Fluorine-doped crystals and their distance to the site's neighbours and substitution energy

We use SevenNet 0.13.0 with SevenNet-0 to calculate the distance to the site's neighbours and substitution energy of 13 fluorine-doped crystals. The table shows the results.

```
crystal    crystal structure                     defect  mean distance to neighbours (Å)  substitution energy (eV)
TiO2                  P3_121  F-doped, cell of 27 atoms                           1.9583                      0.24
LiO                 P6_3/mmc  F-doped, cell of 32 atoms                           1.9634                     -2.42
Si3GeO8                 C2/m  F-doped, cell of 36 atoms                           1.9709                      0.77
BaTi2PbO6               I4mm  F-doped, cell of 30 atoms                           2.0685                     -0.36
Si2C3                  I-4m2  F-doped, cell of 50 atoms                           2.1921                     -1.27
LiNbO3                   R-3  F-doped, cell of 40 atoms                           2.2452                     -1.02
Ti4CN3                 Pm-3m  F-doped, cell of 32 atoms                           2.2540                     -1.64
Mg4Zn3O7                C2/m  F-doped, cell of 42 atoms                           2.2831                      0.87
ZnO                rock salt  F-doped, cell of 32 atoms                           2.2958                      0.30
Zr2Ti2CN3               R-3m  F-doped, cell of 32 atoms                           2.3887                     -0.42
In2CdO4               spinel  F-doped, cell of 28 atoms                           2.4089                     -0.75
ZrHfC2                  R-3m  F-doped, cell of 28 atoms                           2.4794                     -3.32
ZrN                rock salt  F-doped, cell of 32 atoms                           2.5104                      0.07
```

For this set of crystals, knowing the substitution energy tells us little about the distance to the site's neighbours. For the distance to the site's neighbours, we find a mean of 2.4595 Å among the 3 crystals that contain zirconium and a mean of 2.1640 Å among the others. The distance to the site's neighbours ranges from 1.9583 Å for F-doped TiO2 up to 2.5104 Å for F-doped ZrN. Each defect is neutral, and its energy refers to exchange of atoms with the pure elements.